Calculated densities of states near the Fermi level of crystals that contain gallium

For 15 crystals that contain gallium, the densities of states near the Fermi level were calculated with revTPSS, using VASP 6.6.1. The values are given in the table below. The crystal structures had been relaxed with PBE before these calculations. The mean atomic mass is included for reference. It is obtained from the formula, not from the calculations.

```
crystal,structure,DOS within 0.2 eV of the Fermi level (states/eV per atom),mean atomic mass (u)
Ga3Au3Bi2,Pmm2,0.438,152.3
ZnGaHgBi2,P2/m,0.439,150.7
Ga3Au3Sn2,Pmm2,0.472,129.7
GaAuTeS,R3m,0.123,106.6
GaCuAg5Sn,Pmm2,0.274,98.9
ZnGaHgAs2,P2/m,0.350,97.1
GaMo6As,Pm-3,0.465,90.0
GaIn3As3N,R3m,0.135,81.6
Zn2GaNi,P4/mmm,0.334,64.8
NbGaGeC,R3m,0.415,61.8
Al2GaAs2N,Imm2,0.025,47.9
CaAl2GaAs,P3m1,0.214,47.7
GaCuO2,P4/mmm,0.469,41.3
VGaSiC,P3m1,0.579,40.2
AlGaO3,cubic perovskite,0.424,28.9
```

Of the crystals listed, VGaSiC has the highest density of states near the Fermi level, at 0.579 states/eV per atom, and Al2GaAs2N the lowest, at 0.025 states/eV per atom. Within this table, the density of states near the Fermi level gives no clear indication of the mean atomic mass. Taken together, the 5 crystals that contain arsenic give a mean density of states near the Fermi level of 0.238 states/eV per atom, the remaining ones a mean of 0.397 states/eV per atom.